### Calculated formation energy and volume per atom for crystals of space group I4_1/amd

Using MACE at the MACE-MPA-0 level, we have calculated the formation energy and volume per atom of 13 crystals of space group I4_1/amd, and the table below sets them side by side.

```
crystal,formation energy (eV/atom),volume per atom (Å³)
LiSbSe2,-0.642,23.3
CaSi2,-0.364,20.3
SrO2,-1.375,20.0
Ag2PbO2,-0.515,17.6
BaLi2O2,-2.005,16.3
YBiO4,-2.004,16.2
Al2Co,-0.356,14.0
CoRuSi4,-0.371,14.0
YAsO4,-2.539,13.7
HfSnO4,-2.498,13.4
CoCu,0.154,11.5
NiCu,0.036,11.4
TiCO4,-2.104,8.7
```

Comparing the volume per atom with the formation energy, we find no clear pattern connecting the two for these crystals.